**Longitudinal speed of sound, transverse speed of sound, bulk modulus and mean nearest-neighbour distance of crystals that contain zinc**

The table below lists the longitudinal speed of sound, transverse speed of sound, bulk modulus and mean nearest-neighbour distance of 14 crystals that contain zinc, all calculated with Stillinger-Weber in LAMMPS 22 Jul 2025.

```
crystal             longitudinal speed of sound (km/s)  transverse speed of sound (km/s)  bulk modulus (GPa)  mean nearest-neighbour distance (Å)
ZnS (wurtzite)                                     5.2                              2.33                79.5                               2.3408
Zn4TeSe3 (Pmm2)                                    4.6                              2.45                72.8                               2.4853
Zn2CdTe2S (Cm)                                     4.4                              2.27                68.0                               2.4983
Zn3HgSe4 (P-43m)                                   4.1                              2.09                67.5                               2.4820
ZnCd3HgS5 (Cm)                                     4.5                              2.50                64.6                               2.4570
ZnCd2HgSe2S2 (Pm)                                  4.2                              2.30                64.4                               2.4909
Zn2Cd9HgS12 (Cm)                                   4.8                              2.76                64.0                               2.4603
Zn3CdTe2Se2 (Cmm2)                                 4.3                              2.26                63.9                               2.5451
ZnCd5SeS5 (Cm)                                     4.8                              2.82                63.1                               2.4778
ZnCdHgSe3 (C222)                                   3.7                              1.96                56.7                               2.5478
ZnCdTeSe (Pmm2)                                    4.0                              2.13                55.5                               2.5704
Zn2Cd2Te3Se (Fmm2)                                 3.8                              2.01                53.5                               2.5906
ZnCd3Te4 (Pm)                                      3.5                              1.87                45.3                               2.7252
ZnCd7Te8 (P3m1)                                    3.5                              1.84                44.2                               2.7687
```

The transverse speed of sound ranges from 1.84 km/s for ZnCd7Te8 up to 2.82 km/s for ZnCd5SeS5. Crystals with a higher longitudinal speed of sound mostly have a higher transverse speed of sound as well. The trend does not hold for ZnS and ZnCd3HgS5. The longitudinal speed of sound of ZnS (5.2 km/s) exceeds that of ZnCd3HgS5 (4.5 km/s), while the transverse speed of sound of ZnS (2.33 km/s) is lower than the 2.50 km/s of ZnCd3HgS5. The 6 crystals that contain sulfur have a mean transverse speed of sound of 2.50 km/s, while the others average 2.08 km/s.